The table below collects the calculated maximum zone-centre phonon frequency without LO shift and elastic constant C11 of 13 crystals that contain gallium, obtained with PET-MAD-S 1.6 in UPET.

```
crystal     structure  max. phonon at Γ, no LO shift (cm⁻¹)  C11 (GPa)
GaIn5SbN5        P3m1                                   664      158.2
Ga2InSb3        I-4m2                                   212       83.7
Li2Ga4PtRh       R-3m                                   370      175.4
KGaHg2          F-43m                                   162       28.4
Y5GaN6           P3m1                                   744      169.8
Ga2SbAs         P-4m2                                   246      109.2
Ga3As2P          P3m1                                   348      132.7
Ga5As4P         I-4m2                                   349      129.1
GaAgSn            R3m                                   159       53.5
CaAlGaSe4         I-4                                   363       69.8
Ga3As2N          P3m1                                   579      131.9
Al2GaSb2As      I-4m2                                   350      102.8
AlGa4Sb5        I-4m2                                   327       91.0
```

Across the table, the maximum zone-centre phonon frequency without LO shift is highest for Y5GaN6 (744 cm⁻¹) and lowest for GaAgSn (159 cm⁻¹). A higher maximum zone-centre phonon frequency without LO shift is, for the most part, accompanied by a higher elastic constant C11. One exception is CaAlGaSe4: its maximum zone-centre phonon frequency without LO shift is higher than that of Ga2SbAs (363 cm⁻¹ against 246 cm⁻¹), yet its elastic constant C11, 69.8 GPa, is lower than that of Ga2SbAs, 109.2 GPa. Similar in maximum zone-centre phonon frequency without LO shift (370 cm⁻¹ and 363 cm⁻¹), the crystals Li2Ga4PtRh and CaAlGaSe4 nonetheless differ markedly in elastic constant C11, at 175.4 GPa and 69.8 GPa. Averaged over the 3 crystals that contain nitrogen, the maximum zone-centre phonon frequency without LO shift comes to 662 cm⁻¹, while the others average 289 cm⁻¹.